# The shear modulus, elastic constant C11, bulk modulus and volume per atom of crystals that contain copper from calculation

For 8 crystals that contain copper I computed the shear modulus, elastic constant C11, bulk modulus and volume per atom with CHGNet 0.3.0. The calculations were carried out in the chgnet package, and the table summarizes the results.

| crystal | structure | shear modulus (GPa) | C11 (GPa) | bulk modulus (GPa) | volume per atom (Å³) |
|---|---|---|---|---|---|
| InCuTe2 | I-42d | 1.67 | 43.7 | 41 | 31.18 |
| ZnCu2GeS4 | I-42m | 10.49 | 76.1 | 68 | 19.05 |
| CuCl | wurtzite | 12.21 | 79.6 | 58 | 19.70 |
| CuAu | P4/mmm | 16.13 | 164.4 | 136 | 14.97 |
| MgCd2CuO4 | R3m | 18.86 | 125.9 | 93 | 14.53 |
| Cu3Pd | Cu3Au type | 30.08 | 161.4 | 142 | 12.80 |
| CaCu5 | P6/mmm | 31.58 | 123.8 | 86 | 15.13 |
| CaCuO2 | P4/mmm | 45.97 | 246.6 | 103 | 12.01 |

I observe a general tendency for the elastic constant C11 to be lower in crystals whose volume per atom is larger, with some exceptions. I find a departure from this tendency in CuCl and ZnCu2GeS4. The volume per atom is 19.70 Å³ for CuCl and 19.05 Å³ for ZnCu2GeS4, so it is larger for CuCl, yet the elastic constant C11 of CuCl, 79.6 GPa, is higher than the 76.1 GPa of ZnCu2GeS4.